### Density of states near the Fermi level, maximum shift of a host atom and defect formation energy of point defects in crystals that contain tellurium

Table of density of states near the Fermi level, maximum shift of a host atom and defect formation energy, calculated with r2SCAN in the unnamed plane-wave code, covering 10 point defects in crystals that contain tellurium.

```
crystal     crystal structure                                                       defect  DOS within 0.4 eV of the Fermi level (states/eV per atom)  max. shift of a host atom (Å)  defect formation energy (eV)
Ag2Te                  P2_1/c                   Ag vacancy (8-fold site), cell of 23 atoms                                                       0.30                          0.150                           0.3
TlCu2Te2               I4/mmm                                 Cu vacancy, cell of 24 atoms                                                       0.42                          0.113                           0.6
TaTeS                   F-43m                            Ta interstitial, cell of 25 atoms                                                       0.38                          0.268                          -1.1
ReMoTe2S2                Imm2                            Re interstitial, cell of 25 atoms                                                       0.35                          0.751                           3.5
Y4TeSe2                  R-3m                            Se interstitial, cell of 29 atoms                                                       0.46                          0.152                          -3.6
La2BiTe              I4_1/amd                          Bi-on-Te antisite, cell of 32 atoms                                                       0.46                          0.015                           1.0
Zr2TiTe6                    –  Te vacancy (next to 2 Ti and 1 Zr), sheet, cell of 26 atoms                                                       0.47                          0.400                           2.0
PtTe2               CdI2 type                            Te interstitial, cell of 28 atoms                                                       0.42                          2.231                           4.2
Re3MoTe4S4                R3m                            Re interstitial, cell of 49 atoms                                                       0.19                          1.361                           3.6
AlAgTe2                  R-3m                          Ag-on-Al antisite, cell of 52 atoms                                                       0.30                          0.118                           1.0
```

- Range of density of states near the Fermi level: from 0.19 states/eV per atom for the Re interstitial in Re3MoTe4S4 up to 0.47 states/eV per atom for the Te vacancy in Zr2TiTe6.
- Sorting by density of states near the Fermi level does not put the maximum shift of a host atom in any recognisable order.
- Mean density of states near the Fermi level: 0.31 states/eV per atom for the 3 crystals that contain sulfur, 0.40 states/eV per atom for the rest.

Note on defects: neutral, and energies for atoms swapped with the pure elements.